# Results for ionisation energy, band gap, mean nearest-neighbour distance and surface energy of films with (10-10) faces

The table lists the ionisation energy, band gap, mean nearest-neighbour distance and surface energy of 7 films with (10-10) faces, as calculated with LDA in SIESTA.

| crystal | crystal structure | film | ionisation energy (eV) | band gap (eV) | mean nearest-neighbour distance (Å) | surface energy (J/m²) |
|---|---|---|---|---|---|---|
| ZnO(10-10) | wurtzite | 5.6 Å | 6.28 | 1.5 | 1.87 | 1.342 |
| Al2S3(10-10) | R-3c | 3.5 Å | 6.20 | 2.8 | 2.28 | 0.508 |
| AlP(10-10) | wurtzite | 16.7 Å | 5.63 | 1.7 | 2.33 | 1.014 |
| MgZnSe2(10-10) | P6_3mc | 10.8 Å | 5.85 | 1.8 | 2.43 | 0.638 |
| InP(10-10) | wurtzite | 3.6 Å | 5.40 | 1.9 | 2.49 | 0.598 |
| CaMgS2(10-10) | R-3m | 5.6 Å | 4.53 | 2.1 | 2.53 | 1.135 |
| K2BrCl(10-10) | R-3m | 7.6 Å | 4.94 | 2.8 | 2.94 | 0.446 |

Where the surface energy is higher, the band gap is mostly smaller. One exception is given by CaMgS2(10-10), whose surface energy (1.135 J/m²) is higher than that of MgZnSe2(10-10) (0.638 J/m²) while its band gap (2.1 eV) is larger than that of MgZnSe2(10-10) (1.8 eV).